Films with (110) faces: work function and density of states near the Fermi level

For 12 films with (110) faces I give here the work function and density of states near the Fermi level. The values come from my own calculations with LDA, run in VASP 6.6.1. The structures used here had been relaxed beforehand with PBEsol, not with the method of the calculations themselves.

```
crystal          crystal structure                     film  work function (eV)  DOS within 0.2 eV of the Fermi level (states/eV per atom)
NbVN2(110)                  Cmc2_1                   11.8 Å                3.22                                                       0.52
VFe(110)                 CsCl type                    8.0 Å                4.76                                                       1.17
LaNi2SiGe(110)                I4mm                    4.1 Å                4.05                                                       0.76
CoSi2(110)                fluorite                    3.8 Å                5.02                                                       0.62
MgZr2Hf2Zn(110)                  –   9 Å, Mg at the surface                4.27                                                       1.04
HfAlPd(110)           half-Heusler                   10.9 Å                4.24                                                       1.23
Sc2ZrN3(110)                     –  10 Å, Zr at the surface                3.20                                                       0.39
Zr2CN(110)                  P4/mmm                   11.5 Å                3.22                                                       0.25
LiAl(110)                    Fd-3m                    4.5 Å                3.82                                                       0.33
TaNb4O5(110)                     –  10 Å, Ta at the surface                3.76                                                       0.61
Pd(110)                        fcc                   12.3 Å                5.26                                                       2.27
YBi(110)                 rock salt                    8.8 Å                4.06                                                       0.31
```

I find the largest work function for Pd(110) and the smallest for Sc2ZrN3(110), at 5.26 eV and 3.20 eV respectively. Where one crystal has a larger work function than another, its density of states near the Fermi level is usually higher too. CoSi2(110) has a larger work function than HfAlPd(110) (5.02 eV against 4.24 eV), yet its density of states near the Fermi level is lower: 0.62 states/eV per atom against 1.23 states/eV per atom. The 3 crystals that contain nitrogen have a mean work function of 3.21 eV. The others average 4.36 eV.